Listed below are 10 crystals of space group P3m1 with their bulk modulus, transverse speed of sound and maximum zone-centre phonon frequency without LO shift, as obtained from PET-OMAD-S calculations in UPET 0.3.1. The mean atomic mass follows directly from the formula of each crystal and is not a result of the calculations.

| crystal | bulk modulus (GPa) | mean atomic mass (u) | transverse speed of sound (km/s) | max. phonon at Γ, no LO shift (cm⁻¹) |
|---|---|---|---|---|
| Si7SnC8 | 199.3 | 25.71 | 6.28 | 900 |
| Al2GaPN2 | 131.6 | 30.45 | 4.17 | 709 |
| TaNb5CN5 | 285.9 | 60.63 | 3.74 | 672 |
| Ta3VC2N2 | 294.8 | 80.73 | 3.67 | 675 |
| ZrTa3Al2C2 | 165.1 | 89.01 | 3.32 | 672 |
| BaAlSiH | 49.1 | 48.35 | 3.05 | 1212 |
| Al2BSb3 | 60.0 | 71.68 | 2.52 | 540 |
| Ga2BSb3 | 60.0 | 85.92 | 2.33 | 540 |
| AlGaIn2Sb4 | 44.7 | 101.67 | 2.03 | 301 |
| Cd6Te3Se2S | 45.4 | 103.94 | 1.58 | 266 |

Crystals with a higher transverse speed of sound tend to have a higher bulk modulus. An exception is Si7SnC8: its transverse speed of sound is higher than that of Ta3VC2N2 (6.28 km/s against 3.67 km/s), but its bulk modulus is lower (199.3 GPa against 294.8 GPa). The highest bulk modulus in the table belongs to Ta3VC2N2 (294.8 GPa), the lowest bulk modulus to AlGaIn2Sb4 (44.7 GPa). Splitting the table into the 4 crystals that contain carbon and the rest gives a mean bulk modulus of 236.3 GPa for the first group and 65.1 GPa for the second.